## Crystals that contain oxygen: effective electron mass and band gap

For 12 crystals that contain oxygen, the table gives the effective electron mass and band gap as calculated with vdW-DF2 in SIESTA. Relaxation of the structures was done earlier with PBEsol, not with the method used here.

| crystal | electron mass (mₑ) | band gap (eV) |
|---|---|---|
| LaLuO3 (R-3c) | 4.180 | 3.86 |
| TiSiO4 (I4_1md) | 2.012 | 1.56 |
| SrZr2PbO6 (Amm2) | 1.229 | 3.59 |
| ZnCr2O4 (spinel) | 1.159 | 1.12 |
| TiWO5 (Pmc2_1) | 0.957 | 0.67 |
| Si2CO6 (C222) | 0.742 | 5.95 |
| Sc2GaInSi4O14 (C2) | 0.615 | 3.83 |
| Si2GeO6 (C2) | 0.555 | 4.63 |
| AlBiO3 (R3c) | 0.424 | 3.01 |
| BaSrSb4O12 (P2/m) | 0.399 | 2.85 |
| CaZnO2 (Pmmn) | 0.333 | 2.82 |
| Al2Ga2SnO8 (C2/m) | 0.331 | 2.72 |

The effective electron mass says little about the band gap in this set of crystals.